## Values of surface energy, density of states near the Fermi level and work function for films that contain tungsten

This table lists the surface energy, density of states near the Fermi level and work function of 8 films that contain tungsten, calculated with LDA in VASP 6.6.1.

```
crystal       crystal structure    film  surface energy (J/m²)  DOS within 0.2 eV of the Fermi level (states/eV per atom)  work function (eV)
AgW2(001)                  Fmmm  13.9 Å                  4.149                                                       0.79                 5.9
NbW(100)                   Cmmm   9.6 Å                  3.769                                                       1.22                 4.2
NbWCN(010)                   Cm   7.3 Å                  3.766                                                       0.54                 4.5
WMo2(010)                  Cmmm  19.8 Å                  3.401                                                       0.67                 4.9
WMo4(010)                  Fmmm   6.6 Å                  3.334                                                       0.90                 5.0
WMoSi4(010)                Cmmm  11.7 Å                  2.772                                                       0.42                 4.6
WMoN2(11-20)               P3m1   4.3 Å                  1.795                                                       0.49                 3.9
TaNbWC3(110)               I4mm   8.8 Å                  1.737                                                       0.48                 4.1
```

NbW(100) comes out on top for density of states near the Fermi level with 1.22 states/eV per atom, while WMoSi4(010) sits at the bottom with 0.42 states/eV per atom. On the whole, a higher surface energy goes along with a higher density of states near the Fermi level in this table. NbWCN(010) and WMo4(010) go against the trend. With 3.766 J/m² against 3.334 J/m², NbWCN(010) has the higher surface energy, yet its density of states near the Fermi level of 0.54 states/eV per atom is lower than the 0.90 states/eV per atom of WMo4(010). The surface energy hardly tells NbW(100) and NbWCN(010) apart (3.769 J/m² against 3.766 J/m²). The density of states near the Fermi level does, with 1.22 states/eV per atom against 0.54 states/eV per atom.